The values in this table come from PBE calculations in CP2K 2026.2 and cover the band gaps of 8 crystals with the half-Heusler structure that contain antimony. All calculations use structures relaxed beforehand with PBEsol. Unlike the other columns, the mean atomic mass requires no calculation beyond the formula.

| crystal | band gap (eV) | mean atomic mass (u) |
|---|---|---|
| YPtSb | 0.441 | 135.2 |
| VFeSb | 0.365 | 76.2 |
| ScNiSb | 0.305 | 75.1 |
| LuNiSb | 0.236 | 118.5 |
| ZnNiSb | 0.000 | 81.9 |
| MnPtSb | 0.000 | 123.9 |
| CrNiSb | 0.000 | 77.5 |
| MnNiSb | 0.000 | 78.5 |

For VFeSb and CrNiSb, the band gap differs clearly (0.365 eV and 0.000 eV), although the mean atomic mass is nearly the same (76.2 u and 77.5 u). In this table, the mean atomic mass and the band gap show no clear relation.